Listed here are Fermi velocities for 10 crystals of two elements. They were obtained from calculations with GPAW at the PBEsol level. Geometry relaxation had been carried out with r2SCAN and was not repeated here. The column of mean atomic mass is included for reference and is determined by composition alone.

```
crystal	mean atomic mass (u)	mean Fermi velocity (×10⁵ m/s)
PtBi2 (CdI2 type)	204.3	8.3
PtS (rock salt)	113.6	10.4
ScTe (NiAs type)	86.3	3.4
Al2Pt (antifluorite)	83.0	10.0
GaMo (Cmcm)	82.8	3.7
Ag2O (CdI2 type)	77.2	3.9
SnS (P4_2/mmc)	75.4	4.6
Ge3C (P3m1)	57.5	4.6
MoC (Cmcm)	54.0	5.8
MoB (Cmcm)	53.4	5.7
```

The highest Fermi velocity in the table belongs to PtS (10.4 ×10⁵ m/s), the lowest to ScTe (3.4 ×10⁵ m/s). The Fermi velocity and the mean atomic mass show no consistent trend with respect to each other here.